Films with (11-20) faces that contain sulfur: surface energy, band gap and ionisation energy

For 15 films with (11-20) faces that contain sulfur, the surface energy, band gap and ionisation energy were calculated in Quantum ESPRESSO at the PBEsol level and are listed in the table.

```json
[
  {"crystal": "MgZn3HgS5(11-20)", "crystal structure": "R3m", "film": "7.8 Å", "surface energy (J/m²)": 0.42, "band gap (eV)": 1.90, "ionisation energy (eV)": 5.9},
  {"crystal": "MgZn2S3(11-20)", "crystal structure": "R3m", "film": "3.8 Å", "surface energy (J/m²)": 0.44, "band gap (eV)": 3.25, "ionisation energy (eV)": 6.5},
  {"crystal": "MgZnSeS(11-20)", "crystal structure": "P3m1", "film": "4.0 Å", "surface energy (J/m²)": 0.36, "band gap (eV)": 3.12, "ionisation energy (eV)": 6.4},
  {"crystal": "In2CS(11-20)", "crystal structure": "R3m", "film": "3.8 Å", "surface energy (J/m²)": 0.73, "band gap (eV)": 1.04, "ionisation energy (eV)": 5.2},
  {"crystal": "CdHg2S3(11-20)", "crystal structure": "P3m1", "film": "4.2 Å", "surface energy (J/m²)": 0.24, "band gap (eV)": 1.42, "ionisation energy (eV)": 5.6},
  {"crystal": "MgPbSeS(11-20)", "crystal structure": "R3m", "film": "8.0 Å", "surface energy (J/m²)": 0.47, "band gap (eV)": 1.74, "ionisation energy (eV)": 5.1},
  {"crystal": "CdHgTeS(11-20)", "crystal structure": "P3m1", "film": "6.6 Å", "surface energy (J/m²)": 0.18, "band gap (eV)": 1.33, "ionisation energy (eV)": 5.6},
  {"crystal": "MgZn3Se2S2(11-20)", "crystal structure": "P3m1", "film": "3.9 Å", "surface energy (J/m²)": 0.35, "band gap (eV)": 3.01, "ionisation energy (eV)": 6.3},
  {"crystal": "InAgTeS(11-20)", "crystal structure": "R3m", "film": "4.0 Å", "surface energy (J/m²)": 0.18, "band gap (eV)": 2.50, "ionisation energy (eV)": 5.9},
  {"crystal": "ZnGaPS(11-20)", "crystal structure": "R3m", "film": "7.6 Å", "surface energy (J/m²)": 0.69, "band gap (eV)": 1.93, "ionisation energy (eV)": 5.7},
  {"crystal": "Ge4SnTe4S(11-20)", "crystal structure": "R3m", "film": "4.2 Å", "surface energy (J/m²)": 0.28, "band gap (eV)": 0.68, "ionisation energy (eV)": 4.6},
  {"crystal": "Cd2Pb3Te2S3(11-20)", "crystal structure": "R3m", "film": "6.3 Å", "surface energy (J/m²)": 0.44, "band gap (eV)": 0.30, "ionisation energy (eV)": 4.6},
  {"crystal": "SnPbTeS(11-20)", "crystal structure": "R3m", "film": "8.6 Å", "surface energy (J/m²)": 0.30, "band gap (eV)": 0.81, "ionisation energy (eV)": 4.5},
  {"crystal": "Pb5Te2Se2S(11-20)", "crystal structure": "R3m", "film": "8.8 Å", "surface energy (J/m²)": 0.35, "band gap (eV)": 0.98, "ionisation energy (eV)": 4.8},
  {"crystal": "Zn3BeSeS3(11-20)", "crystal structure": "R3m", "film": "9.4 Å", "surface energy (J/m²)": 0.41, "band gap (eV)": 2.40, "ionisation energy (eV)": 5.9}
]
```

Knowing the band gap of a crystal in this table says little about its surface energy.